## Point defects in crystals that contain aluminium: calculated gap between filled and empty levels and defect formation energy

The table below lists the gap between filled and empty levels and defect formation energy of 10 point defects in crystals that contain aluminium. All values were calculated with r2SCAN in VASP 6.6.1.

| crystal | crystal structure | defect | gap between filled and empty levels (eV) | defect formation energy (eV) |
|---|---|---|---|---|
| MnAl2O4 | spinel | Al vacancy, cell of 55 atoms | 0.00 | 8.121 |
| Al4GaB3P8 | Cm | P vacancy (site 1 of 6), cell of 31 atoms | 0.00 | 2.538 |
| K2NaAlF6 | Fm-3m | K vacancy, cell of 39 atoms | 0.00 | 7.356 |
| AlGa5Sb2As4 | Cm | As vacancy (site 2 of 4), cell of 23 atoms | 0.00 | 2.846 |
| NbAlO4 | I-4m2 | Nb-on-Al antisite, cell of 30 atoms | 0.00 | 1.573 |
| Al2Ga3As4P | R3m | P-on-Al antisite (next to 1 As and 3 P), cell of 30 atoms | 0.49 | 3.327 |
| Al2Ga3Sb4As | Imm2 | Ga-on-Al antisite (next to 2 As and 2 Sb), cell of 50 atoms | 0.64 | 0.194 |
| AlInAs2 | Pmn2_1 | Al-on-In antisite, cell of 32 atoms | 1.23 | −0.447 |
| AlGa4In3P8 | Pm | Ga-on-In antisite (site 1 of 3), cell of 32 atoms | 1.44 | −0.348 |
| GaAl3As4 | Amm2 | Al-on-Ga antisite, cell of 64 atoms | 1.62 | −0.366 |

Looking down the table, one sees that the gap between filled and empty levels mostly runs opposite to the defect formation energy: crystals with a higher defect formation energy usually have a smaller gap between filled and empty levels. The trend does not hold for the P-on-Al antisite in Al2Ga3As4P and the Nb-on-Al antisite in NbAlO4. Although the P-on-Al antisite in Al2Ga3As4P has the higher defect formation energy of the two (3.327 eV against 1.573 eV), its gap between filled and empty levels is larger than that of the Nb-on-Al antisite in NbAlO4 (0.49 eV against 0.00 eV). The defects are neutral, and their energies refer to atoms exchanged with the pure elements.